Degree of spin polarisation near the Fermi level, Fermi velocity and net spin moment per atom across crystals of space group P4/mmm

Here we collect 9 crystals of space group P4/mmm. For each, the degree of spin polarisation near the Fermi level, Fermi velocity and net spin moment per atom were calculated with r2SCAN, using VASP. The crystal structures used here had been relaxed beforehand with PBE.

| crystal | degree of spin polarisation (%) | mean Fermi velocity (×10⁵ m/s) | net moment per atom (μB) |
|---|---|---|---|
| MnCu3 | 15.17 | 7.789 | 0.99 |
| Mn2CoPd | 20.78 | 5.458 | 2.32 |
| Fe3Co | 29.12 | 5.611 | 2.45 |
| AlCo2Ir | 30.16 | 4.200 | 0.87 |
| Mn2PdPt | 32.10 | 6.909 | 2.29 |
| FePbO2 | 56.05 | 3.329 | 0.91 |
| SrFeO2 | 61.04 | 3.491 | 0.90 |
| MgFeO2 | 61.52 | 4.465 | 0.87 |
| CaFeO2 | 67.32 | 3.537 | 0.89 |

The Fermi velocity ranges from 3.329 ×10⁵ m/s for FePbO2 up to 7.789 ×10⁵ m/s for MnCu3. There is a general tendency for the degree of spin polarisation near the Fermi level to be lower in crystals whose Fermi velocity is higher. Compare Mn2PdPt with Mn2CoPd. Although the Fermi velocity of Mn2PdPt (6.909 ×10⁵ m/s) is higher than that of Mn2CoPd (5.458 ×10⁵ m/s), the degree of spin polarisation near the Fermi level of Mn2PdPt (32.10 %) is higher than that of Mn2CoPd (20.78 %). The 3 crystals that contain manganese have a mean Fermi velocity of 6.719 ×10⁵ m/s, while the others have a mean of 4.106 ×10⁵ m/s.